For 7 crystals that contain sodium, the table gives the minimum direct gaps as calculated with LDA in GPAW 26.7.0. The crystal structures had been relaxed with PBE+D3(BJ) beforehand. The mean atomic mass is not a calculated result. It follows from the formula.

```
crystal              mean atomic mass (u)  minimum direct gap (eV)
NaAuICl (Pmm2)                      95.58                    1.020
Na2Tl2Br2O (I4/mmm)                 90.08                    0.625
NaSbBr2Cl2 (Pm)                     62.58                    2.023
NaAlBr4 (Cmmm)                      61.60                    1.873
Rb2Na2Br2O (I4/mmm)                 56.10                    0.834
Na2SnH6O6 (R-3)                     17.78                    3.350
NaBH4O4 (P2_1/c)                    10.18                    4.862
```

In most cases, a crystal whose mean atomic mass is higher has a smaller minimum direct gap. An exception: NaSbBr2Cl2, with a higher mean atomic mass than Rb2Na2Br2O (62.58 u against 56.10 u), has a minimum direct gap of 2.023 eV, which is larger than the 0.834 eV of Rb2Na2Br2O. Highest value of minimum direct gap: NaBH4O4, 4.862 eV. Lowest value: Na2Tl2Br2O, 0.625 eV.